# Table of Fermi velocity and density of states near the Fermi level for crystals that contain zinc

The calculations used PW91 as implemented in GPAW. They were carried out for 10 crystals that contain zinc. The table gives the resulting Fermi velocity and density of states near the Fermi level. Each crystal structure was first relaxed with PBEsol. The present values were calculated afterwards. Unlike the other columns, the mean atomic mass is fixed by the formula.

<table>
<tr><th>crystal</th><th>structure</th><th>mean atomic mass (u)</th><th>mean Fermi velocity (×10⁵ m/s)</th><th>DOS within 0.2 eV of the Fermi level (states/eV per atom)</th></tr>
<tr><td>MgZn2Au</td><td>Heusler</td><td>88.0</td><td>14.0</td><td>0.19</td></tr>
<tr><td>ZnCu2Hg</td><td>Pmmm</td><td>98.3</td><td>12.2</td><td>0.24</td></tr>
<tr><td>ZnNiSn2</td><td>P-3m1</td><td>90.4</td><td>8.9</td><td>0.39</td></tr>
<tr><td>ZnTe</td><td>NiAs type</td><td>96.5</td><td>5.5</td><td>0.27</td></tr>
<tr><td>Zn2FeW</td><td>P4/mmm</td><td>92.6</td><td>4.6</td><td>0.48</td></tr>
<tr><td>NbZn2Fe</td><td>P4/mmm</td><td>69.9</td><td>4.2</td><td>0.54</td></tr>
<tr><td>LaZn2</td><td>P6/mmm</td><td>89.9</td><td>4.0</td><td>0.83</td></tr>
<tr><td>TiZn</td><td>R-3m</td><td>56.6</td><td>3.7</td><td>0.72</td></tr>
<tr><td>TiZn</td><td>WC type</td><td>56.6</td><td>3.6</td><td>0.62</td></tr>
<tr><td>Zn2CrFe</td><td>P4/mmm</td><td>59.7</td><td>2.5</td><td>0.72</td></tr>
</table>

Where the Fermi velocity is higher, the density of states near the Fermi level is mostly lower. Compare LaZn2 with TiZn (WC type). LaZn2 has the higher Fermi velocity of the two, 4.0 ×10⁵ m/s against 3.6 ×10⁵ m/s. Its density of states near the Fermi level is still higher, 0.83 states/eV per atom against 0.62 states/eV per atom. This pair is an exception. Taken together, the 3 crystals that contain iron average 3.8 ×10⁵ m/s in Fermi velocity. The remaining crystals average 7.4 ×10⁵ m/s.